This table holds calculated net spin moment per atom and formation energy for 11 crystals of three elements. The method is PBE+U, and the program is VASP. The mean atomic mass is derived from the formula alone.

```
crystal,mean atomic mass (u),net moment per atom (μB),formation energy (eV/atom)
ZnCrF5 (C2/c),30.34,0.00,-2.82
GdAl7Au3 (R-3c),85.18,0.00,-0.52
Tl2FeO2 (Ibam),99.32,0.00,-0.98
GdIn4Pd (P2_1/m),120.49,0.00,-0.44
CoTeO4 (P2_1/c),41.75,0.00,-1.46
Gd2MgSi2 (P4/mbm),79.00,0.00,-0.68
ZrVO4 (Pnna),34.36,0.17,-3.17
LaVF6 (Cmme),37.98,0.25,-3.73
CsV4O8 (Cm),35.74,0.39,-2.46
Gd2Zr3Ir3 (P6_3/mcm),145.60,1.83,-0.57
Gd3GaPd5 (Imma),119.29,2.42,-0.85
```

By and large, the crystals with the higher formation energy are also those with the higher mean atomic mass. Against this tendency, the formation energy of ZnCrF5 exceeds that of LaVF6 (-2.82 eV/atom against -3.73 eV/atom), while its mean atomic mass is lower: 30.34 u against 37.98 u. Another exception: GdAl7Au3 has a higher formation energy than Gd3GaPd5 (-0.52 eV/atom against -0.85 eV/atom) and still a lower mean atomic mass (85.18 u against 119.29 u). The formation energy is highest for GdIn4Pd, at -0.44 eV/atom, and lowest for LaVF6, at -3.73 eV/atom.